Elastic constant C12, static permittivity and isotopically pure lattice thermal conductivity at 300 K for a set of crystals with the zinc-blende structure

Listed below are 6 crystals with the zinc-blende structure with their elastic constant C12, static permittivity and isotopically pure lattice thermal conductivity at 300 K. The values were calculated in Quantum ESPRESSO 7.5 at the PBEsol level.

```
crystal,C12 (GPa),static relative permittivity,"lattice thermal conductivity at 300 K, single isotopes (W/(m K))"
AlSb,41,13.32,42.8
AlAs,54,11.54,73.6
BeS,66,7.25,209.0
BeO,156,6.98,439.0
SiC,138,10.41,541.1
BSb,62,11.94,635.3
```

Crystals with a higher elastic constant C12 mostly had a lower static permittivity. SiC and BeS went against this. With an elastic constant C12 of 138 GPa, SiC exceeded BeS, at 66 GPa, yet the static permittivity of SiC was 10.41 and thus higher than the 7.25 of BeS. No crystal in the table had an elastic constant C12 above that of BeO, which was 156 GPa, or below that of AlSb, which was 41 GPa.